Surface energy and mean nearest-neighbour distance for a set of films with (10-10) faces that contain germanium

This table gives calculated values of the surface energy and mean nearest-neighbour distance for 12 films with (10-10) faces that contain germanium. The calculations used MACE-MPA-0 as implemented in MACE.

<table>
<tr><th>crystal</th><th>crystal structure</th><th>film</th><th>surface energy (J/m²)</th><th>mean nearest-neighbour distance (Å)</th></tr>
<tr><td>K2Ge2Pb2O7(10-10)</td><td>P-3</td><td>15.0 Å</td><td>0.55</td><td>1.9885</td></tr>
<tr><td>Ge3C(10-10)</td><td>P6_3mc</td><td>6.2 Å</td><td>0.63</td><td>2.1082</td></tr>
<tr><td>Ni6Ge2P(10-10)</td><td>P-62m</td><td>10.6 Å</td><td>1.58</td><td>2.2923</td></tr>
<tr><td>CoGe2(10-10)</td><td>CdI2 type</td><td>7.9 Å</td><td>0.58</td><td>2.3222</td></tr>
<tr><td>FeGe(10-10)</td><td>P6/mmm</td><td>14.1 Å</td><td>1.60</td><td>2.4487</td></tr>
<tr><td>Pd6SiGe2(10-10)</td><td>P-62m</td><td>5.8 Å</td><td>1.25</td><td>2.4968</td></tr>
<tr><td>Pt2Ge(10-10)</td><td>P-62m</td><td>17.6 Å</td><td>1.25</td><td>2.5007</td></tr>
<tr><td>Cu3Ge(10-10)</td><td>P6_3/mmc</td><td>13.6 Å</td><td>0.86</td><td>2.5756</td></tr>
<tr><td>MnPdGe(10-10)</td><td>P-62m</td><td>4.1 Å</td><td>1.17</td><td>2.5921</td></tr>
<tr><td>WMoGe2(10-10)</td><td>P-3m1</td><td>5.4 Å</td><td>1.35</td><td>2.6321</td></tr>
<tr><td>ScAuGe(10-10)</td><td>P6_3mc</td><td>3.7 Å</td><td>1.22</td><td>2.6690</td></tr>
<tr><td>ZrGe(10-10)</td><td>NiAs type</td><td>13.2 Å</td><td>1.13</td><td>2.7326</td></tr>
</table>

There is no obvious connection here between the mean nearest-neighbour distance and the surface energy. Of the crystals in the table, ZrGe(10-10) has the largest mean nearest-neighbour distance at 2.7326 Å, and K2Ge2Pb2O7(10-10) has the smallest, at 1.9885 Å.